For 12 crystals of three elements, the maximum zone-centre phonon frequency without LO shift and mean nearest-neighbour distance below were calculated with PET-MAD-S 1.6 using UPET 0.3.1.

```
crystal	max. phonon at Γ, no LO shift (cm⁻¹)	mean nearest-neighbour distance (Å)
BaSrIn6 (Fm-3m)	137.3	3.4704
AlIr2W (P4/mmm)	345.0	2.6372
HfWO5 (Pmm2)	929.0	1.8792
TiIrSi2 (Pmn2_1)	399.0	2.5018
ZrHfSi2 (Pmc2_1)	401.6	2.5711
HfNbGe4 (F222)	249.3	2.6732
Sn2TeSe (R-3m)	125.2	3.0734
BaZn2Si2 (Imm2)	283.9	2.7296
Li2AlIn (Heusler)	350.2	2.8194
Au2PdPt (P2/m)	183.8	2.8276
Cu3SbTe4 (C2/m)	214.4	2.6888
Cu2AgSb (P3m1)	208.9	2.5902
```

Maximum zone-centre phonon frequency without LO shift and mean nearest-neighbour distance tend to run opposite ways: a higher maximum zone-centre phonon frequency without LO shift mostly means a smaller mean nearest-neighbour distance. The tendency fails for Li2AlIn compared with Cu2AgSb: maximum zone-centre phonon frequency without LO shift 350.2 cm⁻¹ against 208.9 cm⁻¹, yet mean nearest-neighbour distance 2.8194 Å against 2.5902 Å, so its mean nearest-neighbour distance is larger despite its higher maximum zone-centre phonon frequency without LO shift. Of the crystals, 3 contain hafnium. Their mean maximum zone-centre phonon frequency without LO shift is 526.6 cm⁻¹, against 249.7 cm⁻¹ for the rest. The maximum zone-centre phonon frequency without LO shift is highest for HfWO5 and lowest for Sn2TeSe, at 929.0 cm⁻¹ and 125.2 cm⁻¹.